Using PBE+U in VASP, we computed the volume per atom and maximum atomic spin moment of 9 crystals of space group I-4. The table summarizes these results. Unlike the other columns, the mean atomic mass comes from the formula. Whether every crystal here can be made is not settled by such calculations. Some of them are known only on paper.

| crystal | volume per atom (Å³) | mean atomic mass (u) | max. spin moment of an atom (μB) |
|---|---|---|---|
| Li2TiMnF8 | 10.8 | 22 | 4.7 |
| NaNi4F13 | 11.3 | 28 | 2.2 |
| NaMn4F13 | 12.0 | 27 | 3.9 |
| KFe4F13 | 12.0 | 28 | 4.4 |
| KMn4F13 | 13.0 | 28 | 3.9 |
| RbMn4F13 | 15.8 | 31 | 3.9 |
| K2BaV4O12 | 18.7 | 32 | 0.0 |
| Rb2CaV4O12 | 18.9 | 32 | 0.0 |
| Gd8BiSb5 | 29.5 | 148 | 7.1 |

In most cases, the crystals with a larger volume per atom also have a higher mean atomic mass. Compare NaMn4F13 with NaNi4F13. The volume per atom is larger for NaMn4F13 (12.0 Å³ against 11.3 Å³). The mean atomic mass is lower for NaMn4F13 (27 u against 28 u). Averaged over the 6 crystals that contain fluorine, the volume per atom is 12.5 Å³. The other crystals give a mean of 22.4 Å³.